Listed below are the gap between filled and empty levels, distance to the site's neighbours, maximum atomic spin moment and substitution energy of 6 silver-doped crystals, as calculated with r2SCAN+D3(BJ)-ATM in the unnamed code.

```
crystal  crystal structure                      defect  gap between filled and empty levels (eV)  mean distance to neighbours (Å)  max. spin moment of an atom (μB)  substitution energy (eV)
LaAlO3                R-3c  Ag-doped, cell of 40 atoms                                       1.1                            2.085                              0.84                      10.4
Ge2SnO6                 C2  Ag-doped, cell of 36 atoms                                       0.9                            2.011                              0.32                       7.9
MgWO4                 P2/c  Ag-doped, cell of 24 atoms                                       0.0                            2.212                              0.49                       7.0
MgZnO2              Pmc2_1  Ag-doped, cell of 32 atoms                                       0.3                            2.202                              0.32                       6.8
TiZnO3                 R-3  Ag-doped, cell of 40 atoms                                       0.0                            2.229                              0.45                       4.0
ZnMoO4                P2/c  Ag-doped, cell of 24 atoms                                       0.1                            2.210                              0.47                       3.7
```

- Across the table, a larger distance to the site's neighbours mostly coincides with a smaller gap between filled and empty levels.
- An exception to this tendency is provided by Ag-doped LaAlO3 and Ag-doped Ge2SnO6: Ag-doped LaAlO3 has the larger distance to the site's neighbours of the two (2.085 Å against 2.011 Å), yet its gap between filled and empty levels (1.1 eV) is larger than that of Ag-doped Ge2SnO6 (0.9 eV).
- Averaged over the 3 crystals that contain zinc, the distance to the site's neighbours is 2.214 Å. For the other crystals, the average is 2.103 Å.

The defects are treated as neutral, and their energies refer to atoms exchanged with the pure elements.